For 7 crystals that contain calcium, the minimum direct gaps were calculated with HSE06 using VASP, and the results are given below. Before these calculations, the structures had been relaxed with PBE. Mean atomic masses were taken from the formulas and did not come from the calculations.

| crystal | structure | minimum direct gap (eV) | mean atomic mass (u) |
|---|---|---|---|
| Ca2ScNbO6 | P4/mmm | 2.7 | 31.40 |
| Ca2ZrTiO6 | P4/mmm | 3.6 | 31.52 |
| Ca2NCl | P-3m1 | 3.4 | 32.40 |
| CaPdF6 | R-3 | 4.3 | 32.56 |
| Ca3PCl3 | Pm-3m | 2.8 | 36.79 |
| CaTiSeO2 | P4/mmm | 2.1 | 39.78 |
| CaTe | rock salt | 3.6 | 83.84 |

The minimum direct gap showed no clear dependence on mean atomic mass across the table. CaPdF6 had the largest minimum direct gap in the table (4.3 eV), and CaTiSeO2 had the smallest minimum direct gap (2.1 eV). Averaged over the 3 crystals that contain oxygen, the minimum direct gap was 2.8 eV. For the remaining crystals the mean was 3.5 eV. Ca2NCl and CaPdF6 had nearly the same mean atomic mass (32.40 u and 32.56 u), but their minimum direct gap differed clearly (3.4 eV against 4.3 eV).